Calculated density of states near the Fermi level and formation energy of crystals of space group Cmcm

The table lists the calculated density of states near the Fermi level and formation energy of 11 crystals of space group Cmcm, obtained at the LDA level with CP2K 2026.2.

| crystal | DOS within 0.2 eV of the Fermi level (states/eV per atom) | formation energy (eV/atom) |
|---|---|---|
| SiH4 | 0.12 | 0.254 |
| GeH4 | 0.13 | 0.179 |
| SnH4 | 0.13 | 0.071 |
| CrHSe2 | 0.17 | −0.296 |
| LaTe3 | 0.27 | −1.105 |
| NiHS2 | 0.31 | −0.405 |
| TiHS2 | 0.37 | −1.185 |
| CoHSe2 | 0.38 | −0.192 |
| YMgGe | 0.55 | −0.604 |
| ZrNi | 0.70 | −0.481 |
| ZrAl | 0.72 | −0.494 |

Broadly, the crystals with the higher densities of states near the Fermi level were those with the lower formation energies. The tendency did not hold for CoHSe2 and LaTe3. Although CoHSe2 had the higher density of states near the Fermi level, 0.38 states/eV per atom against 0.27 states/eV per atom, its formation energy was higher (−0.192 eV/atom against −1.105 eV/atom). A similar departure appeared when ZrNi was set beside TiHS2. Although the density of states near the Fermi level of ZrNi was higher, at 0.70 states/eV per atom to 0.37 states/eV per atom, its formation energy was higher, at −0.481 eV/atom against −1.185 eV/atom. At one end of the range was ZrAl, with a density of states near the Fermi level of 0.72 states/eV per atom. At the other was SiH4, with 0.12 states/eV per atom. For the 7 crystals that contain hydrogen, the average density of states near the Fermi level was 0.23 states/eV per atom. The remaining crystals averaged 0.56 states/eV per atom.